Table of minimum direct gaps for crystals that contain silicon

Calculated here with PBE0 in PySCF: minimum direct gaps of 15 crystals that contain silicon, one row per crystal. Structures were relaxed beforehand with PBE. For reference, the mean atomic mass is read off the formula rather than calculated.

| crystal | structure | minimum direct gap (eV) | mean atomic mass (u) |
|---|---|---|---|
| SiGe | Pnma | 1.54 | 50 |
| SiGeSn2 | R3m | 0.78 | 85 |
| ZrPtSi | half-Heusler | 3.28 | 105 |
| SiGe5 | P3m1 | 1.31 | 65 |
| TiPtSi | half-Heusler | 3.40 | 90 |
| HfPtSi | half-Heusler | 3.66 | 134 |
| Si4Ge3Sn | Cm | 1.47 | 56 |
| Si3Sn | P-4m2 | 1.84 | 51 |
| SiGe2C3 | P3m1 | 5.18 | 35 |
| Si3Sn | P3m1 | 1.23 | 51 |
| Si2Sn | P3m1 | 1.18 | 58 |
| Si7Sn | P-43m | 1.54 | 39 |
| Si3Ge5 | P3m1 | 1.58 | 56 |
| SiC | zinc blende | 6.67 | 20 |
| SiGe7 | P3m1 | 1.13 | 67 |

Across these crystals, mean atomic mass and minimum direct gap do not follow each other in any evident way. Among the 6 crystals that contain tin, the mean minimum direct gap comes to 1.34 eV, while the others have a mean of 3.08 eV. Looking down the minimum direct gap column, the values run from 0.78 eV for SiGeSn2 to 6.67 eV for SiC.